The table below lists the band gaps of 9 crystals of space group R-3m that contain oxygen, calculated at the LDA level with SIESTA 5.4.2. Structural relaxation preceded these calculations and was done with PBE. Unlike the other columns, the mean atomic mass was obtained from the formula rather than from the calculations.

| crystal | mean atomic mass (u) | band gap (eV) |
|---|---|---|
| Li7AgO4 | 18 | 2.1 |
| Mg6ZnO7 | 23 | 3.4 |
| Li4FeCo3O8 | 24 | 0.0 |
| MgNiO2 | 29 | 0.6 |
| Mg2Zn3O5 | 32 | 1.7 |
| MnO | 35 | 0.8 |
| FeO | 36 | 0.0 |
| Mn3Co2O5 | 36 | 0.0 |
| Mn3Cu2O5 | 37 | 0.0 |

In general, a larger band gap goes along with a lower mean atomic mass in this set. For MnO and Li4FeCo3O8 the tendency does not hold. With 0.8 eV, the band gap of MnO is larger than the 0.0 eV of Li4FeCo3O8, yet its mean atomic mass, 35 u, is higher than 24 u.